These are my LDA results from Quantum ESPRESSO for 9 point defects in crystals that contain iron, listing the distance to the site's neighbours and maximum atomic spin moment of each.

\begin{tabular}{lrrrr}
\hline
crystal & crystal structure & defect & mean distance to neighbours (Å) & max. spin moment of an atom (μB) \\
\hline
Li3FeF6 & P-31m & Ni-doped, cell of 30 atoms & 1.9292 & 3.759 \\
FeS & – & 25\% Li, sheet & 2.2419 & 0.863 \\
Fe2B & I4/mcm & 25\% Ga & 2.2637 & 1.704 \\
Fe2CoNiB4 & Pm & 25\% Al & 2.3363 & 0.783 \\
Fe & bcc & Mo-doped, cell of 32 atoms & 2.4347 & 2.282 \\
Fe2CoNi & P4/mmm & 25\% Li & 2.5595 & 2.558 \\
TaFeS4 & P-6m2 & 25\% Br & 2.6051 & 1.058 \\
Fe3CoNi2 & P3m1 & 25\% Pt & 2.6244 & 2.619 \\
InFeO3 & P6\_3/mmc & 16.7\% Cl & 2.6599 & 3.239 \\
\hline
\end{tabular}

For these entries the maximum atomic spin moment and the distance to the site's neighbours look unrelated, at least without a clear trend one way or the other. The distance to the site's neighbours ranges from 1.9292 Å for Ni-doped Li3FeF6 up to 2.6599 Å for InFeO3 with 16.7% Cl.